# Calculated values of distance to the site's neighbours and maximum gap near the Fermi level across point defects in crystals that contain selenium

Using r2SCAN as implemented in GPAW, we computed the distance to the site's neighbours and maximum gap near the Fermi level of 11 point defects in crystals that contain selenium. The table below summarizes these values.

| crystal | crystal structure | defect | mean distance to neighbours (Å) | max. gap near the Fermi level (eV) |
|---|---|---|---|---|
| Zn8Se3S5 | P3m1 | 12.5% Cu | 2.354 | 1.328 |
| Zn3Se2S | P3m1 | As-doped, cell of 24 atoms | 2.398 | 1.852 |
| Zn4Se3S | Cm | 16.7% As | 2.405 | 1.668 |
| Zn6SeS5 | P3m1 | 20% As | 2.453 | 0.858 |
| Cd4SeS3 | P3m1 | 25% Al | 2.462 | 1.410 |
| TaCu3Se3S | R3m | Sn-doped, cell of 32 atoms | 2.523 | 1.700 |
| Zn2TeSe | P3m1 | 12.5% Al | 2.584 | 1.224 |
| Cd3Te2Se | P31m | 25% As | 2.592 | 0.796 |
| Ga2TeSe2 | I4_1md | Sn-doped, cell of 40 atoms | 2.786 | 1.009 |
| MgCd2Te2Se | P3m1 | Bi-doped, cell of 24 atoms | 2.839 | 0.261 |
| GeSnBi4Se8 | – | 25% Pb, sheet | 3.088 | 0.619 |

The distance to the site's neighbours and the maximum gap near the Fermi level largely run against each other, so a larger distance to the site's neighbours mostly comes with a smaller maximum gap near the Fermi level. Compare Sn-doped TaCu3Se3S with Zn8Se3S5 with 12.5% Cu. The distance to the site's neighbours is larger for Sn-doped TaCu3Se3S (2.523 Å against 2.354 Å), but the maximum gap near the Fermi level of Sn-doped TaCu3Se3S is larger (1.700 eV against 1.328 eV). The values of the maximum gap near the Fermi level span from 0.261 eV, found for Bi-doped MgCd2Te2Se, to 1.852 eV, found for As-doped Zn3Se2S.